All the values in the table below come from calculations, not measurements: HSE06 in VASP was used to work out the maximum atomic spin moment and gap between filled and empty levels of 8 tin vacancies. A separate method, r2SCAN, was used to relax the crystal structures before these calculations were run.

<table>
<tr><th>crystal</th><th>crystal structure</th><th>defect</th><th>max. spin moment of an atom (μB)</th><th>gap between filled and empty levels (eV)</th></tr>
<tr><td>SnO2</td><td>I-42d</td><td>Sn vacancy, cell of 23 atoms</td><td>0.88</td><td>2.4</td></tr>
<tr><td>Cd2SnO4</td><td>Pbam</td><td>Sn vacancy, cell of 27 atoms</td><td>0.75</td><td>0.7</td></tr>
<tr><td>Zn2Sn3O8</td><td>P6_3mc</td><td>Sn vacancy, cell of 25 atoms</td><td>0.73</td><td>1.1</td></tr>
<tr><td>GeSn3O8</td><td>Pmmm</td><td>Sn vacancy (site 1 of 3), cell of 23 atoms</td><td>0.61</td><td>0.0</td></tr>
<tr><td>Si2SnN4</td><td>Cc</td><td>Sn vacancy, cell of 27 atoms</td><td>0.61</td><td>1.7</td></tr>
<tr><td>Sn3N4</td><td>Fd-3m</td><td>Sn vacancy (6-fold site), cell of 27 atoms</td><td>0.57</td><td>0.0</td></tr>
<tr><td>ZnSnO3</td><td>R32</td><td>Sn vacancy, cell of 39 atoms</td><td>0.53</td><td>0.0</td></tr>
<tr><td>HfSn3O8</td><td>Cmmm</td><td>Sn vacancy (site 2 of 2), cell of 23 atoms</td><td>0.43</td><td>0.1</td></tr>
</table>

The maximum atomic spin moment ranges from 0.43 μB for the Sn vacancy in HfSn3O8 up to 0.88 μB for the Sn vacancy in SnO2. There is a tendency here: the larger the maximum atomic spin moment, the larger the gap between filled and empty levels. It does not hold for every pair. Not every pair follows this. The gap between filled and empty levels of the Sn vacancy in Cd2SnO4 (0.7 eV) is smaller than that of the Sn vacancy in Si2SnN4 (1.7 eV), even though the Sn vacancy in Cd2SnO4 has a larger maximum atomic spin moment, 0.75 μB against 0.61 μB. We see this again for the Sn vacancy in GeSn3O8 and the Sn vacancy in HfSn3O8. Here the Sn vacancy in GeSn3O8 has the larger maximum atomic spin moment, 0.61 μB compared with 0.43 μB for the Sn vacancy in HfSn3O8. Even so, its gap between filled and empty levels is smaller, at 0.0 eV as opposed to 0.1 eV.